**Comparing ionisation energy and electron affinity among films with (11-20) faces that contain arsenic**

Below, 10 films with (11-20) faces that contain arsenic are compared by their ionisation energy and electron affinity, each calculated with LDA as implemented in SIESTA 5.4.2. All calculations start from structures that had already been relaxed with PBE.

```
crystal            crystal structure    film  ionisation energy (eV)  electron affinity (eV)
AlGaAsN(11-20)                   R3m   3.5 Å                   5.563                     3.4
Al2GaAsP2(11-20)                P3m1   5.9 Å                   5.520                     5.1
Ga2AsP(11-20)                    R3m   4.0 Å                   5.495                     3.7
Ga5SbAs2P2(11-20)                R3m   4.1 Å                   5.420                     3.9
GaIn2SbAs2(11-20)               P3m1   4.4 Å                   5.241                     3.9
AlGa2As3(11-20)                 P3m1  10.2 Å                   5.165                     4.3
GaInAs2(11-20)                   R3m   8.4 Å                   5.124                     4.2
Al3GaSb3As(11-20)                R3m   6.5 Å                   5.017                     4.9
GaInSbAs(11-20)                  R3m   8.8 Å                   4.843                     4.1
Li2Zn2AsP(11-20)                 R3m   4.1 Å                   4.367                     2.6
```

The ionisation energy spans from 4.367 eV for Li2Zn2AsP(11-20) up to 5.563 eV for AlGaAsN(11-20). Knowing the ionisation energy of a crystal here tells us little about its electron affinity.